Here we look at 10 crystals of two elements. Their band gaps were calculated with rMS-RPBEl, using VASP, and are given in the table. All crystal structures come from an earlier relaxation with r2SCAN+D3(BJ). The mean atomic mass column is simply worked out from each formula.

| crystal | band gap (eV) | mean atomic mass (u) |
|---|---|---|
| PtS2 (CdI2 type) | 0.8 | 86.40 |
| SiS2 (Ibam) | 3.3 | 30.74 |
| SiTe2 (Ibam) | 0.5 | 94.43 |
| NbS2 (P6_3/mmc) | 0.0 | 52.34 |
| ZrS3 (P2_1/m) | 1.4 | 46.85 |
| PtSe2 (CdI2 type) | 0.0 | 117.67 |
| SiSe2 (Ibam) | 2.2 | 62.01 |
| InTe (R-3m) | 0.5 | 121.21 |
| Ta5Te2 (I4/mmm) | 0.0 | 165.71 |
| AlTe (R-3m) | 1.2 | 77.29 |

In general, the mean atomic mass goes down as the band gap goes up, although not in every case. This does not hold for PtS2 and NbS2, though: the band gap of PtS2 is larger (0.8 eV compared with 0.0 eV), yet its mean atomic mass is higher than that of NbS2 (86.40 u compared with 52.34 u). We can follow a single element down its group in SiS2 3.3 eV, SiSe2 2.2 eV, SiTe2 0.5 eV. The band gap decreases at each step.